We calculated the density and mean nearest-neighbour distance of 10 crystals that contain silicon with rigid-ion Morse, using LAMMPS 22 Jul 2025. The values are collected below. The column for mean atomic mass is taken from the formula of each crystal rather than calculated.

| crystal | structure | mean atomic mass (u) | density (g/cm³) | mean nearest-neighbour distance (Å) |
|---|---|---|---|---|
| ZrTi2SiO8 | Cmmm | 28.6 | 4.52 | 1.9150 |
| Sc2Si2O7 | Fd-3m | 23.5 | 4.02 | 1.8763 |
| TiSiSn2O8 | P-1 | 36.8 | 5.75 | 1.8964 |
| Li4MgZnSiGeO8 | Pm | 21.6 | 3.38 | 1.7801 |
| BaSiO3 | Amm2 | 42.7 | 5.30 | 1.8508 |
| Ca2SiGeSn2O10 | C2 | 36.1 | 4.67 | 1.8179 |
| Si6GeSnO16 | Immm | 25.7 | 4.78 | 1.8207 |
| Ba2TiSiO6 | Fm-3m | 44.7 | 6.15 | 2.0886 |
| BaSi3GeO9 | P-6c2 | 31.3 | 3.89 | 1.6980 |
| TiSi3O8 | Pmmm | 21.7 | 4.06 | 1.8284 |

Of all entries, Ba2TiSiO6 reaches the highest density with 6.15 g/cm³, while Li4MgZnSiGeO8 stays at 3.38 g/cm³, the lowest value listed. There is a general tendency for the mean atomic mass to be higher in crystals where the density is higher. Si6GeSnO16 and BaSi3GeO9 break the pattern. Si6GeSnO16 has the higher density, 4.78 g/cm³ to 3.89 g/cm³, but its mean atomic mass is lower, 25.7 u to 31.3 u. The lower density of BaSi3GeO9 comes from the space its atoms occupy. Its volume per atom is 13.36 Å³, compared with 8.91 Å³ for Si6GeSnO16, and this outweighs its heavier atoms. Crystals that contain germanium (4 of them) average 4.18 g/cm³ in density, compared with 4.97 g/cm³ for the remaining entries.